**Table of defect formation energy, density of states near the Fermi level and maximum shift of a host atom for titanium vacancies**

The table lists defect formation energy, density of states near the Fermi level and maximum shift of a host atom for 14 titanium vacancies, calculated with r2SCAN in VASP.

```
crystal     crystal structure                                      defect  defect formation energy (eV)  DOS within 0.4 eV of the Fermi level (states/eV per atom)  max. shift of a host atom (Å)
Ti3NbO8                  Cmmm  Ti vacancy (site 1 of 2), cell of 23 atoms                         10.58                                                      0.461                           0.25
TiAl2                    Pmmn                Ti vacancy, cell of 23 atoms                          1.79                                                      0.660                           0.21
ZrTiN                  Pmn2_1                Ti vacancy, cell of 23 atoms                          3.77                                                      0.573                           0.16
TiTaSi4                P2_1/m                Ti vacancy, cell of 23 atoms                          1.98                                                      0.277                           0.14
TiTa3C4                  Cmmm                Ti vacancy, cell of 31 atoms                          5.10                                                      0.243                           0.13
HfTi2NbSi8                 Pm  Ti vacancy (site 1 of 2), cell of 23 atoms                          2.54                                                      0.231                           0.13
Ti5CN4                   C2/m  Ti vacancy (next to 6 N), cell of 29 atoms                          3.45                                                      0.299                           0.13
Hf3TiN4                 Pm-3m                Ti vacancy, cell of 31 atoms                          1.55                                                      0.340                           0.10
HfTi3N4                 Pm-3m                Ti vacancy, cell of 31 atoms                          2.83                                                      0.402                           0.09
Ti3NbAl2C2               P3m1  Ti vacancy (site 2 of 3), cell of 31 atoms                          5.89                                                      0.539                           0.09
Ti3NbC2                  Imm2  Ti vacancy (site 3 of 3), cell of 23 atoms                          4.58                                                      0.575                           0.08
HfTi2C3                 P-3m1                Ti vacancy, cell of 23 atoms                          9.57                                                      0.268                           0.08
TiTa2NbC4                 R3m                Ti vacancy, cell of 31 atoms                          6.41                                                      0.283                           0.08
TiMoN                    P3m1                Ti vacancy, cell of 26 atoms                          3.58                                                      0.497                           0.06
```

The Ti vacancy in Ti3NbO8 has the largest maximum shift of a host atom in the table, 0.25 Å, and the Ti vacancy in TiMoN the smallest, 0.06 Å. The maximum shift of a host atom and the defect formation energy do not follow each other in any clear way here.